This section treats 14 crystals of space group R-3c. The table gives their Debye temperature, elastic constant C33, volume per atom and elastic constant C44, each computed with PET-OMAD-S in UPET.

| crystal | elastic Debye temperature (K) | C33 (GPa) | volume per atom (Å³) | C44 (GPa) |
|---|---|---|---|---|
| NaNO3 | 371.3 | 33.7 | 12.486 | 16 |
| LuBSe3 | 222.9 | 61.2 | 23.721 | 24 |
| LuBS3 | 271.9 | 69.3 | 20.569 | 25 |
| LiNO3 | 562.5 | 74.2 | 9.465 | 22 |
| Y2Se3 | 228.8 | 82.4 | 27.942 | 26 |
| AlCl3 | 422.2 | 107.7 | 20.019 | 41 |
| Sc2Se3 | 298.2 | 107.9 | 23.563 | 39 |
| GaF3 | 449.3 | 125.0 | 11.841 | 62 |
| Ga2S3 | 329.0 | 147.3 | 17.994 | 18 |
| AlF3 | 620.9 | 159.5 | 11.189 | 66 |
| ZnCO3 | 569.9 | 163.1 | 9.333 | 43 |
| Al2S3 | 549.5 | 174.5 | 17.085 | 49 |
| NbAl5 | 591.6 | 234.4 | 15.939 | 98 |
| Ti2O3 | 523.0 | 296.3 | 10.159 | 55 |

- As a rule, though not without exception, the crystals with the larger volume per atom show the lower Debye temperature.
- NbAl5 and Ti2O3 depart from the trend. With a volume per atom of 15.939 Å³, NbAl5 exceeds Ti2O3 (10.159 Å³), yet the Debye temperature of NbAl5, 591.6 K, is higher than that of Ti2O3, 523.0 K.
- If we separate the 3 crystals that contain selenium from the rest, their mean volume per atom is 25.075 Å³, against 14.189 Å³ for the remainder.
- Y2Se3 shows the largest volume per atom in the table (27.942 Å³), while ZnCO3 shows the smallest (9.333 Å³).